This section reports calculated bulk modulus and shear modulus for 8 crystals that contain lanthanum. All values were obtained with PET-MAD-S 1.6 as implemented in UPET 0.3.1.

| crystal | bulk modulus (GPa) | shear modulus (GPa) |
|---|---|---|
| KLaTe2 (R-3m) | 25 | 15.77 |
| La2In3Sn2Pb (Pmmm) | 43 | 23.94 |
| La4H3N3 (P2/m) | 74 | 32.10 |
| LaTiSi2 (Pmc2_1) | 75 | 40.28 |
| La2AsClF2 (P4mm) | 75 | 30.54 |
| La5PN4 (C2/m) | 95 | 53.96 |
| LaYPt4Ge4 (P4mm) | 121 | 26.71 |
| LaRh2 (cubic Laves) | 135 | 43.44 |

Of the crystals in the table, LaRh2 has the highest bulk modulus at 135 GPa, and KLaTe2 the lowest at 25 GPa. A higher shear modulus mostly goes together with a higher bulk modulus in this table. One departure from the trend concerns LaTiSi2 and LaYPt4Ge4. With a shear modulus of 40.28 GPa, LaTiSi2 lies above LaYPt4Ge4 at 26.71 GPa, but its bulk modulus, 75 GPa, is lower than that of LaYPt4Ge4, 121 GPa.

The calculations give no indication of whether each of these crystals can be produced. Some of them have so far been described only in theory.